Below are 20 crystals of space group P4/nmm. For each one the transverse speed of sound and mean nearest-neighbour distance were calculated with PET-OMAD-S, using UPET.

| crystal | transverse speed of sound (km/s) | mean nearest-neighbour distance (Å) |
|---|---|---|
| RbMgBi | 1.5 | 3.242 |
| BaICl | 1.6 | 3.237 |
| KLiTe | 1.9 | 3.056 |
| NaMgBi | 1.7 | 3.053 |
| HfCd | 1.9 | 3.041 |
| BaIF | 1.5 | 2.965 |
| KMgP | 3.1 | 2.878 |
| KLiSe | 2.3 | 2.849 |
| CsLiS | 2.0 | 2.825 |
| NaMgAs | 2.5 | 2.777 |
| NbMo | 2.6 | 2.743 |
| TaSiBi | 2.4 | 2.728 |
| KLiS | 3.0 | 2.726 |
| SrBrF | 2.2 | 2.724 |
| TaNbAl6 | 3.8 | 2.705 |
| AgMo | 2.1 | 2.663 |
| YCuAs2 | 2.5 | 2.648 |
| NaBe2Ge2 | 3.1 | 2.453 |
| WMoO6 | 3.8 | 1.816 |
| CrWO6 | 3.1 | 1.742 |

There is a trend. A higher transverse speed of sound tends to go with a smaller mean nearest-neighbour distance. The trend fails for KMgP and AgMo. Their transverse speed of sound values are 3.1 km/s and 2.1 km/s. Their mean nearest-neighbour distance values are 2.878 Å and 2.663 Å. The mean nearest-neighbour distance of KMgP is larger, although its transverse speed of sound is higher. Now group the crystals. Those that contain bismuth number 3. Their transverse speed of sound averages 1.9 km/s, against 2.5 km/s for the others. Consider KLiS 3.0 km/s, KLiSe 2.3 km/s, KLiTe 1.9 km/s. Only one element is replaced, by the next one down the group. The transverse speed of sound goes down every time.